# Calculated outward shift of the neighbours, maximum shift of a host atom and defect formation energy of point defects in crystals that contain tungsten

We calculated the outward shift of the neighbours, maximum shift of a host atom and defect formation energy of 11 point defects in crystals that contain tungsten with MACE-MPA-0+D3(BJ), using MACE 0.3.16, and collect the results here.

| crystal | crystal structure | defect | mean outward shift of neighbours (Å) | max. shift of a host atom (Å) | defect formation energy (eV) |
|---|---|---|---|---|---|
| W2MoSe2S4 | P3m1 | Mo-on-W antisite (site 1 of 2), cell of 36 atoms | 0.002 | 0.075 | -0.19 |
| W2TeSe2S | P3m1 | Te-on-Se antisite (site 1 of 2), cell of 24 atoms | -0.071 | 0.139 | 0.73 |
| WMo3Te2Se6 | P3m1 | Te vacancy (site 2 of 2), cell of 35 atoms | 0.049 | 0.049 | 1.97 |
| WSeS | – | S-on-Se antisite, sheet, cell of 36 atoms | 0.028 | 0.042 | -0.57 |
| WS2 | P6_3/mmc | W vacancy, +2.4% biaxial strain in the (0001) plane, cell of 23 atoms | -0.044 | 0.102 | 4.65 |
| WMoSe3S | Cm | W-on-Mo antisite (next to 3 S and 3 Se), cell of 24 atoms | -0.005 | 0.079 | 0.19 |
| WMoTeS3 | P3m1 | Te vacancy (site 2 of 2), cell of 35 atoms | 0.007 | 0.056 | 1.19 |
| WMo3Te2Se3S3 | Pm | S-on-Se antisite (site 3 of 3), cell of 24 atoms | -0.038 | 0.045 | -0.37 |
| W4TeSe7 | Pm | Se vacancy (site 7 of 7), cell of 23 atoms | -0.040 | 0.100 | 3.11 |
| WMo3S8 | Pmm2 | S vacancy (site 3 of 4), cell of 23 atoms | -0.001 | 0.083 | 3.18 |
| WMoSe4 | P-6m2 | Se vacancy (next to 3 W), −1.6% biaxial strain in the (0001) plane, cell of 23 atoms | -0.110 | 0.153 | 2.70 |

Crystals with a larger maximum shift of a host atom mostly have a smaller outward shift of the neighbours, though the trend is not strict. Compare the Mo-on-W antisite in W2MoSe2S4 and the S-on-Se antisite in WMo3Te2Se3S3. The maximum shift of a host atom is larger for the Mo-on-W antisite in W2MoSe2S4 (0.075 Å against 0.045 Å), but the outward shift of the neighbours of the Mo-on-W antisite in W2MoSe2S4 is larger (0.002 Å against -0.038 Å), contrary to the trend. The maximum shift of a host atom is largest for the Se vacancy in WMoSe4, with 0.153 Å, and smallest for the S-on-Se antisite in WSeS, with 0.042 Å. The defect energies are for neutral defects, with atoms exchanged with the pure elements.